Using PBEsol in FLEUR MaX-R8.1, we computed the densities of states near the Fermi level of 9 crystals of space group Fd-3m. The table summarizes what came out. Structural relaxation was done separately, with r2SCAN, ahead of the calculations reported here. The mean atomic mass is listed for reference only. It is taken from the formula and was not calculated.

| crystal | mean atomic mass (u) | DOS within 0.2 eV of the Fermi level (states/eV per atom) |
|---|---|---|
| TaW | 182 | 0.719 |
| VW | 117 | 0.907 |
| TiW | 116 | 1.547 |
| Nb | 93 | 1.037 |
| ZnCd | 89 | 0.365 |
| ZnAg | 87 | 0.250 |
| ZnCu | 64 | 0.250 |
| LiIn | 61 | 0.232 |
| LiZn | 36 | 0.307 |

Of the crystals listed, TiW has the highest density of states near the Fermi level (1.547 states/eV per atom) and LiIn has the lowest density of states near the Fermi level (0.232 states/eV per atom). The table shows a positive tendency between mean atomic mass and density of states near the Fermi level. A higher mean atomic mass mostly comes with a higher density of states near the Fermi level.

When TaW and TiW are compared, the tendency is reversed: TaW has the higher mean atomic mass, 182 u against 116 u, yet its density of states near the Fermi level is lower, 0.719 states/eV per atom against 1.547 states/eV per atom. Splitting the table by whether the crystals contain tungsten gives a mean density of states near the Fermi level of 1.058 states/eV per atom for those 3 crystals and 0.407 states/eV per atom for the rest.